Computed density of states near the Fermi level and mean nearest-neighbour distance of crystals that contain nitrogen

Below are the density of states near the Fermi level and mean nearest-neighbour distance of 7 crystals that contain nitrogen. These were computed, not measured. We used r2SCAN+D4 as run in VASP.

```json
[
  {"crystal": "CsNO", "structure": "Amm2", "DOS within 0.2 eV of the Fermi level (states/eV per atom)": 1.38, "mean nearest-neighbour distance (Å)": 1.8926},
  {"crystal": "Al4SbN3", "structure": "Cm", "DOS within 0.2 eV of the Fermi level (states/eV per atom)": 0.23, "mean nearest-neighbour distance (Å)": 1.9642},
  {"crystal": "Al4AsN3", "structure": "Cm", "DOS within 0.2 eV of the Fermi level (states/eV per atom)": 0.02, "mean nearest-neighbour distance (Å)": 1.9645},
  {"crystal": "AlGa4As3N2", "structure": "R3m", "DOS within 0.2 eV of the Fermi level (states/eV per atom)": 0.06, "mean nearest-neighbour distance (Å)": 2.1643},
  {"crystal": "Al4As3N", "structure": "Amm2", "DOS within 0.2 eV of the Fermi level (states/eV per atom)": 0.08, "mean nearest-neighbour distance (Å)": 2.1814},
  {"crystal": "AlGa4Sb3N2", "structure": "R3m", "DOS within 0.2 eV of the Fermi level (states/eV per atom)": 0.14, "mean nearest-neighbour distance (Å)": 2.2590},
  {"crystal": "In3Sb2N", "structure": "Immm", "DOS within 0.2 eV of the Fermi level (states/eV per atom)": 0.32, "mean nearest-neighbour distance (Å)": 2.5636}
]
```

The mean nearest-neighbour distance ranged from 1.8926 Å for CsNO to 2.5636 Å for In3Sb2N. Knowing the density of states near the Fermi level did not help to predict the mean nearest-neighbour distance here. The two were not clearly related.